### Crystals of space group P1, calculated Young's modulus and Debye temperature

For 13 crystals of space group P1, we calculated the Young's modulus and Debye temperature with PET-OMat-S+D3(BJ), using UPET. The results are collected in the table below.

```json
[
  {"crystal": "AlGa2In3As6", "Young's modulus (GPa)": 77, "elastic Debye temperature (K)": 270.00},
  {"crystal": "InCuTeS", "Young's modulus (GPa)": 53, "elastic Debye temperature (K)": 215.10},
  {"crystal": "Ga3InS6", "Young's modulus (GPa)": 57, "elastic Debye temperature (K)": 287.49},
  {"crystal": "In4Cu4Te3SeS4", "Young's modulus (GPa)": 55, "elastic Debye temperature (K)": 221.39},
  {"crystal": "ZnCd8Hg3Se10S2", "Young's modulus (GPa)": 40, "elastic Debye temperature (K)": 171.99},
  {"crystal": "Mg3Zn3Hg2Se4S4", "Young's modulus (GPa)": 52, "elastic Debye temperature (K)": 231.56},
  {"crystal": "Hf3Si6Ge3N16", "Young's modulus (GPa)": 193, "elastic Debye temperature (K)": 528.81},
  {"crystal": "Te7Se5", "Young's modulus (GPa)": 36, "elastic Debye temperature (K)": 163.18},
  {"crystal": "YAlIn2N4", "Young's modulus (GPa)": 136, "elastic Debye temperature (K)": 409.06},
  {"crystal": "Mg5Zn3Te2Se6", "Young's modulus (GPa)": 44, "elastic Debye temperature (K)": 223.93},
  {"crystal": "Mg5ZnHg2Se4S4", "Young's modulus (GPa)": 45, "elastic Debye temperature (K)": 224.27},
  {"crystal": "Zn3Cd8HgSe10S2", "Young's modulus (GPa)": 45, "elastic Debye temperature (K)": 192.68},
  {"crystal": "MgZn2HgSe2S2", "Young's modulus (GPa)": 55, "elastic Debye temperature (K)": 233.93}
]
```

In most cases, the crystal with the higher Debye temperature also has the higher Young's modulus. Against the tendency, the Young's modulus of Mg3Zn3Hg2Se4S4 is lower than that of In4Cu4Te3SeS4 (52 GPa against 55 GPa), even though Mg3Zn3Hg2Se4S4 has the higher Debye temperature (231.56 K against 221.39 K). Splitting the table helps here: 8 crystals contain selenium, with a mean Debye temperature of 207.87 K, while the other crystals average 342.09 K. Of all entries, Hf3Si6Ge3N16 has the highest Debye temperature (528.81 K), while Te7Se5 has the lowest (163.18 K).